Calculated volume per atom and density of 13 crystals with the rock-salt structure are given below. Method: PBE+D4. Program: the unnamed code. Mean atomic mass: from the formula, not from the calculations.

```
crystal	mean atomic mass (u)	volume per atom (Å³)	density (g/cm³)
LiCl	21	16.5	2.1
TiC	30	10.0	5.0
VN	32	8.5	6.4
ZrC	52	12.9	6.7
ZrS	62	17.5	5.9
TiSn	83	21.4	6.5
BaS	85	32.3	4.4
HfC	95	12.4	12.8
TaN	97	10.6	15.3
HgS	116	20.7	9.3
PbS	120	26.1	7.6
InTe	121	29.7	6.8
BiTe	168	32.8	8.5
```

Of the crystals listed, BiTe has the largest volume per atom and VN the smallest. As a tendency, volume per atom is larger in crystals whose mean atomic mass is higher. Compare TaN and ZrS: mean atomic mass 97 u against 62 u, volume per atom 10.6 Å³ against 17.5 Å³. Here the higher mean atomic mass comes with a volume per atom that is smaller.